For 13 crystals that contain aluminium, the table gives the density of states near the Fermi level, maximum zone-centre phonon frequency without LO shift and minimum optical phonon frequency, as calculated with LDA in the unnamed plane-wave code.

| crystal | DOS within 0.2 eV of the Fermi level (states/eV per atom) | max. phonon at Γ, no LO shift (cm⁻¹) | min. optical phonon at Γ (cm⁻¹) |
|---|---|---|---|
| AlPt3 (Cu3Au type) | 0.6 | 225 | 104.4 |
| MgSc4Al2Cd (R-3m) | 0.7 | 289 | 89.4 |
| Al3Hg (P-6m2) | 0.3 | 314 | 45.3 |
| Al5Ag (P2/m) | 0.4 | 316 | 82.2 |
| Al3Co (P4/mmm) | 0.4 | 321 | 94.7 |
| AlCu (WC type) | 0.2 | 321 | 183.3 |
| AlFe2Mo (Heusler) | 0.9 | 361 | 209.6 |
| AlFe7 (I4/mmm) | 1.0 | 387 | 190.4 |
| Al2InBSb4 (R3m) | 0.1 | 539 | 31.9 |
| AlBiTeO2 (I4mm) | 0.1 | 623 | 79.4 |
| AlGa3SbN3 (Pmm2) | 0.2 | 719 | 42.1 |
| Al2CdSnO6 (P-6m2) | 0.1 | 755 | -235.9 |
| TiAl2BiO6 (P4/mmm) | 0.3 | 956 | -264.0 |

Average density of states near the Fermi level of the 3 crystals that contain oxygen: 0.2 states/eV per atom. Of the others: 0.5 states/eV per atom. In most cases, the crystal with the higher density of states near the Fermi level also has the higher minimum optical phonon frequency. Counterexample: TiAl2BiO6 and AlBiTeO2. Density of states near the Fermi level: 0.3 states/eV per atom and 0.1 states/eV per atom. Minimum optical phonon frequency: -264.0 cm⁻¹ and 79.4 cm⁻¹. So TiAl2BiO6 has the higher density of states near the Fermi level and yet the lower minimum optical phonon frequency.

Negative entries in the phonon table denote imaginary frequencies. Their presence shows that the structure is not stable in this form.